# Calculated mean nearest-neighbour distance and minimum direct gap for crystals that contain sodium

For 8 crystals that contain sodium, the mean nearest-neighbour distance and minimum direct gap were calculated with WC using GPAW, and the results are collected below.

| crystal | structure | mean nearest-neighbour distance (Å) | minimum direct gap (eV) |
|---|---|---|---|
| NaCSN | R3m | 1.64 | 4.320 |
| NaScO2 | R-3m | 2.20 | 4.719 |
| NaSeCN | R3m | 1.69 | 3.439 |
| NaNbO3 | P4mm | 2.02 | 2.582 |
| NaGa2AgTe4 | I-4 | 2.69 | 0.696 |
| Na3P | ReO3 type | 2.74 | 0.489 |
| KNaTe | Pnma | 3.25 | 2.007 |
| Na2Cu2TeSe | P4mm | 2.73 | 0.178 |

In general, where the mean nearest-neighbour distance is larger, the minimum direct gap is smaller, with some exceptions. It does not hold for NaScO2 and NaSeCN. Here the crystal with the larger mean nearest-neighbour distance, NaScO2 (2.20 Å against 1.69 Å), is also the one whose minimum direct gap is larger (4.719 eV against 3.439 eV). Likewise, KNaTe does not follow the pattern relative to Na2Cu2TeSe. Its mean nearest-neighbour distance is larger (3.25 Å, compared with 2.73 Å for Na2Cu2TeSe), and yet its minimum direct gap of 2.007 eV is larger than the value of 0.178 eV for Na2Cu2TeSe. The mean nearest-neighbour distance ranges from 1.64 Å for NaCSN up to 3.25 Å for KNaTe.

Calculations of this type leave open whether every one of these crystals can be made, and some have only ever existed on paper.